Results for crystals that contain palladium: elastic constant C11 and Young's modulus

For 12 crystals that contain palladium, the elastic constant C11 and Young's modulus were calculated in VASP with PBEsol, and the table collects the results.

```
crystal,structure,C11 (GPa),Young's modulus (GPa)
Ti4PdPt3Si4,P-43m,237.8,188
Ta3Pd2,I4/mmm,265.4,182
InCu4Pd,F-43m,198.1,127
HgPd,P4/mmm,188.6,105
PdSi2,I4/mcm,272.8,102
PdO,P4_2/mmc,239.8,102
PdSi,CsCl type,199.6,87
In2AuPd2,P3m1,169.3,76
PdTe,NiAs type,152.5,67
InAuPdSn,P3m1,118.6,66
Zr2NiPd,P4/mmm,155.9,40
Ca4PdSe6,R-3c,65.2,34
```

For elastic constant C11, the extremes were PdSi2 at 272.8 GPa and Ca4PdSe6 at 65.2 GPa. A higher elastic constant C11 tended to go with a higher Young's modulus. PdSi2 and Ti4PdPt3Si4 went against this. PdSi2 had the higher elastic constant C11, 272.8 GPa against 237.8 GPa, but its Young's modulus, 102 GPa, was lower than the 188 GPa of Ti4PdPt3Si4. A further exception appeared when PdO was compared with InCu4Pd. Despite the higher elastic constant C11 of PdO (239.8 GPa, against 198.1 GPa for InCu4Pd), the Young's modulus of PdO came out lower: 102 GPa for PdO and 127 GPa for InCu4Pd. Although Ti4PdPt3Si4 and PdO were nearly equal in elastic constant C11 (237.8 GPa, 239.8 GPa), the Young's modulus was 188 GPa for Ti4PdPt3Si4 and 102 GPa for PdO. Averaged over the 3 crystals that contain silicon, the elastic constant C11 was 236.7 GPa, compared with 172.6 GPa for the others.